Each row is one of 8 crystals of two elements. The columns give the effective electron mass and minimum direct gap. These are calculated values, obtained with revPBE in VASP 6.6.1. Structure relaxation was done with PBEsol prior to the calculations listed here.

```
crystal        electron mass (mₑ)  minimum direct gap (eV)
In2O3 (R-3c)                 0.17                      1.4
Si2C3 (R3m)                  0.41                      1.7
TiO2 (P2_1/c)                1.92                      2.3
SiC (P6_3mc)                 0.38                      2.9
Ga2O3 (R-3c)                 0.23                      3.1
Sc2O3 (R-3c)                 1.63                      4.4
SiO2 (C222_1)                0.55                      5.9
Al2O3 (R-3c)                 0.38                      6.2
```

Knowing the effective electron mass of a crystal here does not help predict its minimum direct gap.